# Computed values of surface energy, electron affinity and band gap for films with (110) faces

Calculations with LDA in SIESTA 5.4.2 yield the surface energy, electron affinity and band gap of 9 films with (110) faces, which the table collects.

```
crystal,crystal structure,film,surface energy (J/m²),electron affinity (eV),band gap (eV)
LiTeH(110),Pmc2_1,7.4 Å,0.230,2.7,2.6
MgO(110),rock salt,13.5 Å,2.720,2.4,2.2
ZnTe(110),zinc blende,8.7 Å,0.472,3.3,2.1
CdS(110),zinc blende,6.2 Å,0.638,4.0,1.9
CaTe(110),rock salt,15.6 Å,0.836,2.9,1.3
InCuSe2(110),I-42d,4.1 Å,0.496,4.3,1.3
InAlN2(110),I-42d,8.2 Å,2.224,4.3,1.1
InAs(110),zinc blende,10.9 Å,0.663,4.3,0.7
GaSb(110),zinc blende,12.8 Å,0.672,4.1,0.4
```

No crystal here exceeds LiTeH(110) in band gap, and none falls below GaSb(110). The electron affinity and the band gap mostly move in opposite directions: crystals with a larger electron affinity usually show a smaller band gap. Compare InCuSe2(110) and GaSb(110): the first has the larger electron affinity, 4.3 eV against 4.1 eV, but its band gap is larger, 1.3 eV against 0.4 eV. The mean band gap is 2.0 eV for the 3 crystals that contain tellurium and 1.3 eV for the others.